# Aluminium vacancies: density of states near the Fermi level and maximum shift of a host atom

The table below lists density of states near the Fermi level and maximum shift of a host atom for 12 aluminium vacancies, calculated with PBEsol in VASP.

| crystal | crystal structure | defect | DOS within 0.4 eV of the Fermi level (states/eV per atom) | max. shift of a host atom (Å) |
|---|---|---|---|---|
| CeAl2 | cubic Laves | Al vacancy, cell of 23 atoms | 1.948 | 0.091 |
| Ti4AlCdC2 | P-6m2 | Al vacancy, cell of 31 atoms | 0.640 | 0.029 |
| Ti2Al9W | P4/mmm | Al vacancy (site 1 of 4), cell of 23 atoms | 0.562 | 0.059 |
| Al4CoRu | R-3m | Al vacancy (10-fold site), cell of 23 atoms | 0.508 | 1.013 |
| Hf2Al3Cu | Cm | Al vacancy (next to 2 Al and 1 Cu), cell of 35 atoms | 0.460 | 0.202 |
| Al12Mo | Im-3 | Al vacancy, cell of 25 atoms | 0.421 | 0.267 |
| Al6CuPt2 | P-3m1 | Al vacancy (next to 6 Al and 4 Pt), cell of 35 atoms | 0.356 | 0.049 |
| AlIn2As2N | Imm2 | Al vacancy, cell of 29 atoms | 0.326 | 0.729 |
| Al2Cu | P-3m1 | Al vacancy, cell of 26 atoms | 0.322 | 0.053 |
| Al10WMo | P312 | Al vacancy (site 5 of 5), cell of 35 atoms | 0.285 | 0.133 |
| NaAlSi | P4/nmm | Al vacancy, cell of 23 atoms | 0.245 | 0.061 |
| Al8Si3C3 | C2/m | Al vacancy (site 1 of 4), cell of 27 atoms | 0.217 | 0.340 |

The highest density of states near the Fermi level in the table is that of the Al vacancy in CeAl2, at 1.948 states/eV per atom, and the lowest is that of the Al vacancy in Al8Si3C3, at 0.217 states/eV per atom. The values of the density of states near the Fermi level and of the maximum shift of a host atom appear unrelated in this table. The Al vacancy in AlIn2As2N and the Al vacancy in Al2Cu have nearly the same density of states near the Fermi level (0.326 states/eV per atom and 0.322 states/eV per atom) but clearly different values of maximum shift of a host atom (0.729 Å and 0.053 Å).